This table holds calculated band gap and effective hole mass for 11 crystals that contain titanium. The calculations used revTPSS as implemented in VASP. The crystal structures were relaxed beforehand with r2SCAN. Mean atomic mass is taken from the formula, not from the calculations.

| crystal | structure | mean atomic mass (u) | band gap (eV) | hole mass (mₑ) |
|---|---|---|---|---|
| Na2Ti3Cl8 | R3m | 36.40 | 0.48 | 5.44 |
| TiRuO3 | Cc | 39.39 | 0.89 | 1.98 |
| Ba2TiPbO6 | P4/mmm | 62.57 | 0.92 | 1.23 |
| Ti2InAgO6 | I-42m | 41.44 | 1.02 | 2.12 |
| BaTiO3 | cubic perovskite | 46.64 | 1.87 | 1.14 |
| Sr3HfTiO7 | I4mm | 50.10 | 1.97 | 1.38 |
| HfTi3O8 | C2/m | 37.51 | 2.05 | 2.44 |
| Ba3HfTi2O9 | P-3m1 | 55.35 | 2.25 | 1.17 |
| LiTiSnBiO6 | R3 | 47.85 | 2.32 | 2.21 |
| Ti2SnPb3O9 | Cm | 65.34 | 2.39 | 0.62 |
| TiSi2GeO8 | P3m1 | 25.39 | 4.57 | 1.89 |

Where the effective hole mass is larger, the mean atomic mass is usually lower. Compare LiTiSnBiO6 and TiSi2GeO8: effective hole mass 2.21 mₑ against 1.89 mₑ, mean atomic mass 47.85 u against 25.39 u. Despite the larger effective hole mass, LiTiSnBiO6 has the higher mean atomic mass. Of all entries, Na2Ti3Cl8 shows the largest effective hole mass (5.44 mₑ) and Ti2SnPb3O9 the smallest effective hole mass (0.62 mₑ).